Calculated formation energy and mean nearest-neighbour distance of crystals that contain tin

The table collects the calculated formation energy and mean nearest-neighbour distance of 19 crystals that contain tin, obtained with PBE as implemented in Quantum ESPRESSO. Unlike the other quantities, the mean atomic mass was not calculated but derived from the formula.

\begin{tabular}{lrrrr}
\hline
crystal & structure & formation energy (eV/atom) & mean atomic mass (u) & mean nearest-neighbour distance (Å) \\
\hline
Ge5SnN8 & F-43m & 0.126 & 42.4 & 1.99 \\
MgSnBi2 & R3m & 0.010 & 140.2 & 2.90 \\
Ni2AgSn & Heusler & -0.029 & 86.0 & 2.68 \\
Ni2CuSn & Heusler & -0.117 & 74.9 & 2.59 \\
NiCuSn2 & Pnnm & -0.129 & 89.9 & 2.61 \\
Zr2SnPbH6 & Amm2 & -0.146 & 51.4 & 1.98 \\
PdSn2Pb2 & P2/c & -0.170 & 151.6 & 2.86 \\
Sn5SeS4 & Immm & -0.417 & 80.1 & 2.92 \\
Cu2ZnSnS4 & I-4 & -0.463 & 54.9 & 2.34 \\
SnPb3S4 & P4/mmm & -0.517 & 108.6 & 2.96 \\
YAuSn & P6\_3mc & -0.841 & 134.9 & 2.88 \\
Rb2SnI6 & Fm-3m & -1.011 & 116.8 & 3.19 \\
Cs2SnPbI6 & P4/m & -1.125 & 135.3 & 3.35 \\
W3SnO8 & Immm & -1.684 & 66.5 & 2.02 \\
Sr2SnPbO6 & C2/m & -1.944 & 59.7 & 2.18 \\
Ba4SnPbO8 & P2/m & -2.064 & 71.7 & 2.33 \\
TiSiSn2O8 & Pm & -2.124 & 36.8 & 1.93 \\
Hf2SiSnO8 & Pmm2 & -2.595 & 52.6 & 1.80 \\
BaTi2SnO6 & I4mm & -2.706 & 44.8 & 2.00 \\
\hline
\end{tabular}

In most cases, the mean atomic mass is higher where the mean nearest-neighbour distance is larger. The tendency does not hold for SnPb3S4 and PdSn2Pb2. With a mean nearest-neighbour distance of 2.96 Å, SnPb3S4 exceeds PdSn2Pb2 (2.86 Å), but its mean atomic mass, 108.6 u, is lower than that of PdSn2Pb2, 151.6 u.